For this table we took 8 crystals of space group I-42d and ran PBEsol calculations in VASP 6.6.1 to get their static permittivity, elastic constant C12, elastic constant C33 and entropy at 298 K.

```json
[
  {"crystal": "SiSe2", "static relative permittivity": 9.2, "C12 (GPa)": -2, "C33 (GPa)": 38.14, "entropy at 298 K (J/(K·mol of atoms))": 33.3},
  {"crystal": "SiO2", "static relative permittivity": 3.9, "C12 (GPa)": -42, "C33 (GPa)": 82.30, "entropy at 298 K (J/(K·mol of atoms))": 14.3},
  {"crystal": "CuBS2", "static relative permittivity": 9.7, "C12 (GPa)": 99, "C33 (GPa)": 180.29, "entropy at 298 K (J/(K·mol of atoms))": 20.3},
  {"crystal": "LiGaS2", "static relative permittivity": 7.8, "C12 (GPa)": 31, "C33 (GPa)": 64.36, "entropy at 298 K (J/(K·mol of atoms))": 25.7},
  {"crystal": "LiGaSe2", "static relative permittivity": 8.7, "C12 (GPa)": 26, "C33 (GPa)": 52.86, "entropy at 298 K (J/(K·mol of atoms))": 33.0},
  {"crystal": "CuPN2", "static relative permittivity": 10.9, "C12 (GPa)": 165, "C33 (GPa)": 355.18, "entropy at 298 K (J/(K·mol of atoms))": 15.8},
  {"crystal": "LiGaTe2", "static relative permittivity": 10.0, "C12 (GPa)": 20, "C33 (GPa)": 41.52, "entropy at 298 K (J/(K·mol of atoms))": 38.5},
  {"crystal": "InBN2", "static relative permittivity": 14.3, "C12 (GPa)": 143, "C33 (GPa)": 247.61, "entropy at 298 K (J/(K·mol of atoms))": 13.1}
]
```

Crystals whose entropy at 298 K was higher usually had an elastic constant C33 that was lower, with some exceptions. Take CuBS2 and SiO2. CuBS2 had a higher entropy at 298 K (20.3 J/(K·mol of atoms) vs. 14.3 J/(K·mol of atoms)) but a higher elastic constant C33 (180.29 GPa vs. 82.30 GPa), which went against the trend. Looking down the entropy at 298 K column, LiGaTe2 came out on top with 38.5 J/(K·mol of atoms), while InBN2 was at the other end with 13.1 J/(K·mol of atoms).